Work function and density of states near the Fermi level for a set of films that contain molybdenum

For 11 films that contain molybdenum, the work function and density of states near the Fermi level were calculated in CP2K at the PBE level and are listed below. Structures used here had been relaxed beforehand with LDA.

```
crystal          crystal structure    film  work function (eV)  DOS within 0.2 eV of the Fermi level (states/eV per atom)
HfMoCN(11-20)                 P3m1   5.9 Å               3.804                                                        0.6
Li3AlMo2O6(100)               C2/m  13.5 Å               3.988                                                        0.2
WMo2C3(11-20)                P-6m2   4.3 Å               4.165                                                        0.7
MoN(11-20)                P6_3/mmc   5.6 Å               4.267                                                        0.6
W2Mo(110)                     Cmme   6.4 Å               4.285                                                        1.0
WMoSi4(100)                   C2/m   3.9 Å               4.468                                                        1.1
CaMoS2Cl(100)                I-4m2   3.8 Å               4.535                                                        0.9
MoSiGe(100)                 Pmn2_1  10.1 Å               4.639                                                        0.2
NbWMo(010)                    Fmm2  11.2 Å               4.727                                                        0.7
Ni3Mo(100)                    Pmmn   6.2 Å               4.933                                                        1.0
WMoC2S2(010)                    Cm   5.6 Å               5.298                                                        0.5
```

There is no evident trend linking work function to density of states near the Fermi level in the data below.